Crystals that contain niobium: net spin moments per atom

The table lists net spin moments per atom for 6 crystals that contain niobium, calculated with PBE+rVV10L in VASP 6.6.1. Structures had been relaxed with PBE before these calculations. Mean atomic mass is fixed by the formula, so it is not a result of these calculations.

| crystal | mean atomic mass (u) | net moment per atom (μB) |
|---|---|---|
| Sr2NbRuO6 (P4/mmm) | 47 | 0.1 |
| TiNb3Co8 (P-4m2) | 67 | 0.2 |
| NbVO4 (I-4m2) | 35 | 0.3 |
| Ti2TaNbCo8 (P3m1) | 70 | 0.3 |
| Sr2NbFeO6 (P4/mmm) | 42 | 0.4 |
| NbCrP (Pnma) | 59 | 0.5 |

The largest net spin moment per atom belongs to NbCrP (0.5 μB), the smallest to Sr2NbRuO6 (0.1 μB). Between the net spin moment per atom and the mean atomic mass of these crystals no clear connection appears.